The volume per atom and density in this table belong to 9 crystals that contain beryllium and result from calculations with PBE in VASP. Unlike the other columns, the mean atomic mass comes from the chemical formula, not from a calculation.

| crystal | structure | volume per atom (Å³) | density (g/cm³) | mean atomic mass (u) |
|---|---|---|---|---|
| Dy3Be2Se | P4/mmm | 20.7 | 7.82 | 97.4 |
| BeCd3Te4 | Pmn2_1 | 32.2 | 5.51 | 107.1 |
| Be4Mo | P4/mmm | 9.3 | 4.69 | 26.4 |
| K2BePd2 | I4/mmm | 27.2 | 3.66 | 60.0 |
| CsBe3 | Cu3Au type | 24.9 | 2.67 | 40.0 |
| BeS5 | P6/mmm | 18.9 | 2.48 | 28.2 |
| Be2B2S5 | P4/mmm | 15.2 | 2.43 | 22.2 |
| Be2SbP3 | Cmm2 | 26.7 | 2.42 | 38.8 |
| Be2S | P-6m2 | 13.6 | 2.03 | 16.7 |

BeCd3Te4 has the largest volume per atom in the table, 32.2 Å³, and Be4Mo has the smallest, 9.3 Å³. In general, a larger volume per atom goes with a higher mean atomic mass in this table. The tendency breaks for Be2SbP3 and Dy3Be2Se. With 26.7 Å³ against 20.7 Å³, the volume per atom of Be2SbP3 is larger, yet its mean atomic mass (38.8 u) is lower than that of Dy3Be2Se (97.4 u). The 3 crystals that contain sulfur have a mean volume per atom of 15.9 Å³. The others average 23.5 Å³.